**Crystals of space group C2/m: calculated band gaps**

Here we compare 8 crystals of space group C2/m in terms of their band gaps. The values were computed with r2SCAN+D4, using VASP. These calculations start from structures previously relaxed with r2SCAN. The mean atomic mass is not a result of the calculations. It follows directly from the chemical formula.

| crystal | mean atomic mass (u) | band gap (eV) |
|---|---|---|
| CdSbS2Br | 76 | 1.8 |
| AlGa2Sb3 | 89 | 0.0 |
| CaC2 | 21 | 2.6 |
| In2O3 | 56 | 1.5 |
| AlCu | 45 | 0.0 |
| Rb6Br5Cl | 79 | 4.9 |
| Lu2Si2O7 | 47 | 5.3 |
| CaBAs | 42 | 0.0 |

No clear connection between the band gap and the mean atomic mass emerges from these data.